# Degree of spin polarisation near the Fermi level, maximum atomic spin moment, Fermi velocity and density of crystals of two elements

For 6 crystals of two elements, the table gives the degree of spin polarisation near the Fermi level, maximum atomic spin moment, Fermi velocity and density as calculated with r2SCAN in VASP.

```
crystal             degree of spin polarisation (%)  max. spin moment of an atom (μB)  mean Fermi velocity (×10⁵ m/s)  density (g/cm³)
CrGe (P6_3/mmc)                                51.7                             2.687                            2.81              5.4
Ni3Pd (Cu3Au type)                             77.8                             0.834                            2.88             10.0
AlFe3 (Fm-3m)                                  64.8                             2.606                            3.03              6.7
MnRu (Imma)                                    17.8                             3.631                            3.56              9.4
Ni3Pd (Fm-3m)                                  72.2                             0.770                            3.59              9.9
TiHg (P4/nmm)                                  51.2                             0.436                            3.88             11.0
```

On the whole, the density is lower where the maximum atomic spin moment is larger. Against this tendency, Ni3Pd (Cu3Au type) has a larger maximum atomic spin moment than Ni3Pd (Fm-3m) (0.834 μB against 0.770 μB) and still a higher density (10.0 g/cm³ against 9.9 g/cm³). TiHg has the highest density in the table, 11.0 g/cm³, and CrGe the lowest, 5.4 g/cm³.